Crystals of space group Pbcn and their lattice parameter b, lattice parameter c and mean nearest-neighbour distance

We ran PET-OMAD-S calculations in UPET 0.3.1 on 9 crystals of space group Pbcn, and what you see in the table are the resulting lattice parameter b, lattice parameter c and mean nearest-neighbour distance.

```json
[
  {"crystal": "In2O3", "b (Å)": 5.53, "c (Å)": 5.6153, "mean nearest-neighbour distance (Å)": 2.15},
  {"crystal": "W2C", "b (Å)": 6.03, "c (Å)": 5.1868, "mean nearest-neighbour distance (Å)": 2.10},
  {"crystal": "Mo2C", "b (Å)": 6.00, "c (Å)": 5.1828, "mean nearest-neighbour distance (Å)": 2.09},
  {"crystal": "SnO2", "b (Å)": 5.75, "c (Å)": 5.2437, "mean nearest-neighbour distance (Å)": 2.04},
  {"crystal": "HfO2", "b (Å)": 5.69, "c (Å)": 5.1806, "mean nearest-neighbour distance (Å)": 2.02},
  {"crystal": "NbO2", "b (Å)": 5.62, "c (Å)": 5.0709, "mean nearest-neighbour distance (Å)": 1.98},
  {"crystal": "MgH2", "b (Å)": 5.39, "c (Å)": 4.9097, "mean nearest-neighbour distance (Å)": 1.90},
  {"crystal": "GeO2", "b (Å)": 5.34, "c (Å)": 4.7886, "mean nearest-neighbour distance (Å)": 1.87},
  {"crystal": "TiO2", "b (Å)": 5.49, "c (Å)": 4.8806, "mean nearest-neighbour distance (Å)": 1.86}
]
```

Among these crystals, In2O3 has the largest mean nearest-neighbour distance, 2.15 Å, while TiO2 has the smallest, 1.86 Å. So lattice parameter c and mean nearest-neighbour distance tend to rise together, and a larger lattice parameter c generally means a larger mean nearest-neighbour distance. Not every crystal fits, though. SnO2 has a lattice parameter c of 5.2437 Å against 5.1868 Å for W2C, but its mean nearest-neighbour distance, at 2.04 Å, is smaller than the 2.10 Å of W2C.